Each of the 8 crystals that contain selenium in the table has its density and band gap listed, as calculated with mBEEF in VASP. Not all of the crystals listed here are necessarily possible to make, and calculations of this kind cannot tell. Some exist only on paper.

```
crystal,density (g/cm³),band gap (eV)
BaNa2SiSe4 (I-42m),3.843,3.0
LiGaSe2 (I-42d),4.162,2.8
Mg2Cd3Se5 (I-4m2),4.630,2.0
GaAg2BSe2S2 (C2),5.234,1.8
ZnCdSe2 (R3m),5.309,1.4
LaLuSe3 (Pnma),6.627,2.3
HgPbSe2 (P-4m2),6.772,0.4
GeBi2Te2Se2 (R-3m),7.784,0.0
```

The density and the band gap tend to move in opposite directions: a higher density usually comes with a smaller band gap. LaLuSe3 and GaAg2BSe2S2 go against this. The density is 6.627 g/cm³ for LaLuSe3 and 5.234 g/cm³ for GaAg2BSe2S2, while the band gap is 2.3 eV for LaLuSe3 and 1.8 eV for GaAg2BSe2S2, so LaLuSe3 has the larger band gap despite its higher density.